### Data set: density of states near the Fermi level and work function of films that contain indium

The data set covers 8 films that contain indium. For each of them the density of states near the Fermi level and work function were calculated in GPAW with PW91, and the results are listed in the table. Structural relaxation was done in a separate, earlier step with PBE, and the values here were computed on the resulting structures.

```
crystal          crystal structure                     film  DOS within 0.2 eV of the Fermi level (states/eV per atom)  work function (eV)
GaIn2Te3(100)                 Immm                    8.7 Å                                                      0.465                4.68
InSb(10-11)                      –  12 Å, Sb at the surface                                                      0.477                4.46
InAg3Sn2(100)                    –   7 Å, Sn at the surface                                                      0.580                4.24
InAg(100)                        –   7 Å, In at the surface                                                      0.429                4.21
InAu2Sn2Bi(110)                  –   9 Å, Bi at the surface                                                      0.539                4.20
InSn(10-11)                      –  12 Å, Sn at the surface                                                      0.470                4.08
InCuAuSn(10-10)                  –   8 Å, In at the surface                                                      0.361                3.98
Ba2InBi(010)                  Amm2                    5.3 Å                                                      1.542                2.44
```

The work function ranges from 2.44 eV for Ba2InBi(010) up to 4.68 eV for GaIn2Te3(100). In this table, the density of states near the Fermi level and the work function show no clear relation to each other.